Computed density and density of states near the Fermi level for a set of crystals of space group Pm

The density and density of states near the Fermi level shown for these 17 crystals of space group Pm are calculated values, obtained with PBE in CP2K 2026.2. Unlike the other columns, the mean atomic mass comes straight from the formula rather than from the calculations.

<table>
<tr><th>crystal</th><th>density (g/cm³)</th><th>mean atomic mass (u)</th><th>DOS within 0.2 eV of the Fermi level (states/eV per atom)</th></tr>
<tr><td>Si6GeC</td><td>2.932</td><td>31.64</td><td>0.07</td></tr>
<tr><td>ZrTi3Si3Ge</td><td>5.064</td><td>48.96</td><td>0.31</td></tr>
<tr><td>TiNiMo2Si4</td><td>6.170</td><td>51.35</td><td>0.49</td></tr>
<tr><td>NbMoCN</td><td>8.262</td><td>53.72</td><td>0.56</td></tr>
<tr><td>CoNi3Si2Ge2</td><td>7.025</td><td>54.56</td><td>0.31</td></tr>
<tr><td>Ti3WSi4</td><td>6.218</td><td>54.97</td><td>0.57</td></tr>
<tr><td>ZrTiSiGe</td><td>5.813</td><td>59.95</td><td>0.29</td></tr>
<tr><td>Zr3HfSi4</td><td>6.664</td><td>70.56</td><td>0.25</td></tr>
<tr><td>NbWCN</td><td>10.770</td><td>75.69</td><td>0.52</td></tr>
<tr><td>Ta2NbCN2</td><td>11.649</td><td>82.47</td><td>0.23</td></tr>
<tr><td>NiPdIr2Si4</td><td>9.709</td><td>82.74</td><td>0.26</td></tr>
<tr><td>Zr2PtWSi4</td><td>8.388</td><td>84.21</td><td>0.39</td></tr>
<tr><td>HfNiIr2Si4</td><td>10.338</td><td>91.75</td><td>0.51</td></tr>
<tr><td>Ni3Ag3Sn2</td><td>9.350</td><td>92.14</td><td>0.57</td></tr>
<tr><td>CoPtIr2Si4</td><td>11.094</td><td>93.85</td><td>0.28</td></tr>
<tr><td>NiPt2RuGe4</td><td>10.915</td><td>105.06</td><td>0.37</td></tr>
<tr><td>In3Ag3PbSb</td><td>8.075</td><td>124.63</td><td>0.39</td></tr>
</table>

Across the table, densities run from 2.932 g/cm³ for Si6GeC to 11.649 g/cm³ for Ta2NbCN2. Where the density is higher, the mean atomic mass is usually higher too.

The rule does not hold for every pair. Ta2NbCN2 has a higher density than In3Ag3PbSb (11.649 g/cm³ against 8.075 g/cm³), yet a lower mean atomic mass (82.47 u against 124.63 u). Although its atoms are heavier, In3Ag3PbSb is less dense than Ta2NbCN2. Its volume per atom of 25.6 Å³, against 11.8 Å³ for Ta2NbCN2, accounts for this fully, since density is mean atomic mass over volume per atom. The 4 crystals that contain titanium have a mean density of 5.816 g/cm³, against 8.859 g/cm³ for the rest. Whether every crystal here can actually be made is a question these calculations cannot answer, and some are known only on paper.